Values of distance to the site's neighbours and change in volume per atom in point defects in crystals that contain gallium

The distance to the site's neighbours and change in volume per atom in this table rest on calculations with PBE+D3(BJ) in Quantum ESPRESSO and cover 9 point defects in crystals that contain gallium.

| crystal | crystal structure | defect | mean distance to neighbours (Å) | change in volume (%) |
|---|---|---|---|---|
| GaInSeS | P3m1 | 25% Sb | 2.760 | 2.854 |
| GaInSe2 | P-6m2 | Hg-doped, cell of 32 atoms | 2.700 | -1.360 |
| Ga2In2TeSe3 | P3m1 | 25% Ge | 2.582 | 1.272 |
| AlGa3Sb4 | P-43m | 25% Ge | 2.474 | -4.984 |
| Ga4TeSe2S | P3m1 | 12.5% P | 2.336 | -1.809 |
| Ga3In3As5P | P3m1 | 20% C | 2.260 | -8.474 |
| GaBPN | P-6m2 | S-doped, cell of 36 atoms | 2.232 | -1.390 |
| Ga3SbAs2 | P3m1 | 25% C | 2.217 | -8.447 |
| GaInCu2O4 | P-3m1 | 25% Cl | 2.106 | 14.263 |

No clear pattern connects the distances to the site's neighbours in this table with the changes in volume per atom. A mean distance to the site's neighbours of 2.595 Å holds for the 4 crystals that contain selenium, against 2.258 Å for the rest.